# Comparison of densities of states near the Fermi level across crystals of three elements

Calculations with PBEsol in GPAW gave the densities of states near the Fermi level of the 15 crystals of three elements shown below. The crystal structures were relaxed beforehand with LDA. The column of mean atomic mass derives from composition alone.

| crystal | structure | mean atomic mass (u) | DOS within 0.2 eV of the Fermi level (states/eV per atom) |
|---|---|---|---|
| MoSiC2 | P6_3mc | 37 | 0.3 |
| CoNi2Si6 | Immm | 38 | 0.1 |
| Ti2FeS4 | C2/m | 40 | 0.5 |
| TaVS5 | Pm | 56 | 0.5 |
| GaSbP2 | P3m1 | 63 | 0.4 |
| TiTaCo6 | P4/mmm | 73 | 1.1 |
| LaGa3Cu | I-4m2 | 82 | 0.3 |
| Zn3CoAu | P3m1 | 90 | 0.6 |
| LaGa3Ag | I-4m2 | 91 | 0.3 |
| Ta3SiC2 | P-3m1 | 99 | 0.5 |
| LaGa3Au | I-4m2 | 109 | 0.3 |
| Ta3SiGe2 | P-3m1 | 119 | 0.7 |
| AlCuPt2 | P4/mmm | 120 | 0.2 |
| Tl3CoAu | P3m1 | 174 | 0.4 |
| CoAuPb4 | I422 | 181 | 0.8 |

The density of states near the Fermi level ranges from 0.1 states/eV per atom for CoNi2Si6 to 1.1 states/eV per atom for TiTaCo6. No clear relation between density of states near the Fermi level and mean atomic mass is apparent in this table. Averaged over the 4 crystals that contain tantalum, the density of states near the Fermi level is 0.7 states/eV per atom. The remaining crystals average 0.4 states/eV per atom.